Each of the 10 crystals of space group I4/m below was calculated with r2SCAN in the unnamed code, and the table gives the resulting bulk modulus, elastic constant C44 and Debye temperature.

```
crystal  bulk modulus (GPa)  C44 (GPa)  elastic Debye temperature (K)
Au4W                  188.7       32.2                            169
Sn4S5                  51.0       15.6                            246
Ti5Se4                 90.1       62.2                            356
Zr5Se4                 83.7       53.3                            275
ThAl4C4               172.4      102.7                            632
Nb5Se4                120.9       74.2                            335
ThIn4C4               126.2       32.0                            324
TaPt4                 275.7      125.2                            290
Co4W                  243.2      171.3                            434
TaAg4                 136.4       50.1                            226
```

No crystal here has an elastic constant C44 above that of Co4W, which is 171.3 GPa, and none has one below that of Sn4S5, which is 15.6 GPa. The elastic constant C44 and the Debye temperature tend to go together. A higher elastic constant C44 usually comes with a higher Debye temperature. One case against the tendency: TaPt4 has an elastic constant C44 of 125.2 GPa and Ti5Se4 one of 62.2 GPa, but the Debye temperature of TaPt4 (290 K) is lower than that of Ti5Se4 (356 K).